# Calculated band gap, volume per atom and density of crystals that contain lead

We calculated the band gap, volume per atom and density of 10 crystals that contain lead. The method was r2SCAN, and the program was the unnamed code. The results are in the table.

| crystal | structure | band gap (eV) | volume per atom (Å³) | density (g/cm³) |
|---|---|---|---|---|
| Ge15Pb | P3m1 | 0.0 | 23.9 | 5.64 |
| ZnGePbSe4 | I-4 | 0.8 | 29.8 | 5.26 |
| ZrTi2Pb3O9 | Cm | 2.5 | 13.5 | 7.83 |
| Sr2HfPbO6 | Fm-3m | 3.3 | 14.5 | 7.53 |
| HfAl2PbO6 | P4/mmm | 2.6 | 10.1 | 8.78 |
| IrPb | NiAs type | 0.0 | 21.0 | 15.78 |
| LaTaPb2O6 | Pmm2 | 2.2 | 17.4 | 7.91 |
| Ge2SnPb2C | I-4m2 | 0.0 | 26.3 | 7.27 |
| HgSn2Pb3Te6 | C2/m | 0.0 | 32.9 | 7.69 |
| Cs2GePbCl6 | Fm-3m | 1.7 | 32.7 | 3.85 |

- A larger volume per atom generally went with a smaller band gap. This was a tendency, not a strict rule.
- Compare Cs2GePbCl6 with IrPb. The volume per atom of Cs2GePbCl6 was 32.7 Å³, that of IrPb was 21.0 Å³. The band gap came to 1.7 eV and 0.0 eV. So the band gap of Cs2GePbCl6 was larger, against the tendency.
- The mean band gap was 2.6 eV for the 4 crystals that contain oxygen. It was 0.4 eV for all other crystals.
- HgSn2Pb3Te6 and Cs2GePbCl6 had nearly the same volume per atom, 32.9 Å³ and 32.7 Å³. Their band gap differed clearly: 0.0 eV against 1.7 eV.